### Comparing single layers that contain phosphorus by mean nearest-neighbour distance and band gap

Each of the 6 single layers that contain phosphorus in this table comes with its mean nearest-neighbour distance and band gap, as calculated with revTPSS in VASP.

| crystal | mean nearest-neighbour distance (Å) | band gap (eV) |
|---|---|---|
| AgBiP2Se6 | 2.3339 | 1.6 |
| SiGe5P6 | 2.3302 | 1.6 |
| GeP | 2.3525 | 1.7 |
| Si2GeP3 | 2.2791 | 1.8 |
| Si5GeP6 | 2.2732 | 1.8 |
| SiP | 2.2658 | 1.9 |

No crystal in the table exceeds the mean nearest-neighbour distance of GeP, at 2.3525 Å, and none falls below that of SiP, at 2.2658 Å. The mean nearest-neighbour distance generally moves against the band gap. Crystals with a larger band gap mostly show a smaller mean nearest-neighbour distance, even if not all of them do. Compare GeP with SiGe5P6. GeP has a larger band gap, 1.7 eV against 1.6 eV, and still its mean nearest-neighbour distance, at 2.3525 Å, is larger than that of SiGe5P6, at 2.3302 Å.